For 9 arsenic-doped crystals, the table reports the maximum gap near the Fermi level, change in volume per atom and substitution energy. These are calculated values: Quantum ESPRESSO was used with PBEsol throughout.

```json
[
  {"crystal": "C", "crystal structure": "diamond", "defect": "As-doped, +0.5% biaxial strain in the (111) plane, cell of 32 atoms", "max. gap near the Fermi level (eV)": 3.5, "change in volume (%)": 3.0, "substitution energy (eV)": 9.599},
  {"crystal": "La3YO6", "crystal structure": "P3m1", "defect": "As-doped, cell of 30 atoms", "max. gap near the Fermi level (eV)": 2.3, "change in volume (%)": 6.9, "substitution energy (eV)": 6.740},
  {"crystal": "Zn5CdS6", "crystal structure": "P3m1", "defect": "As-doped, cell of 36 atoms", "max. gap near the Fermi level (eV)": 1.4, "change in volume (%)": 0.5, "substitution energy (eV)": 2.404},
  {"crystal": "Hf2SN2", "crystal structure": "P6_3/mmc", "defect": "As-doped, cell of 30 atoms", "max. gap near the Fermi level (eV)": 0.8, "change in volume (%)": 1.1, "substitution energy (eV)": 2.866},
  {"crystal": "CsAuTe", "crystal structure": "Pmma", "defect": "As-doped, −2.4% biaxial strain in the (001) plane, cell of 24 atoms", "max. gap near the Fermi level (eV)": 0.7, "change in volume (%)": 0.0, "substitution energy (eV)": 1.371},
  {"crystal": "ZnCd3Se4", "crystal structure": "P-43m", "defect": "As-doped, cell of 32 atoms", "max. gap near the Fermi level (eV)": 0.4, "change in volume (%)": -0.3, "substitution energy (eV)": 1.976},
  {"crystal": "Li5GaTeN2", "crystal structure": "P4/mmm", "defect": "As-doped, cell of 36 atoms", "max. gap near the Fermi level (eV)": 0.3, "change in volume (%)": -2.7, "substitution energy (eV)": 1.107},
  {"crystal": "Si5Ge", "crystal structure": "P2/m", "defect": "As-doped, cell of 24 atoms", "max. gap near the Fermi level (eV)": 0.2, "change in volume (%)": -0.3, "substitution energy (eV)": 0.360},
  {"crystal": "Cd2TeSe", "crystal structure": "P3m1", "defect": "As-doped, cell of 36 atoms", "max. gap near the Fermi level (eV)": 0.2, "change in volume (%)": -0.4, "substitution energy (eV)": 1.716}
]
```

In most cases, a crystal whose substitution energy is higher also has a maximum gap near the Fermi level that is larger, although there are exceptions. Compare As-doped Cd2TeSe with As-doped Li5GaTeN2. Although As-doped Cd2TeSe has the higher substitution energy (1.716 eV, against 1.107 eV for As-doped Li5GaTeN2), its maximum gap near the Fermi level of 0.2 eV is smaller than the 0.3 eV of As-doped Li5GaTeN2. The defects are neutral, and their energies are for atoms exchanged with the pure elements.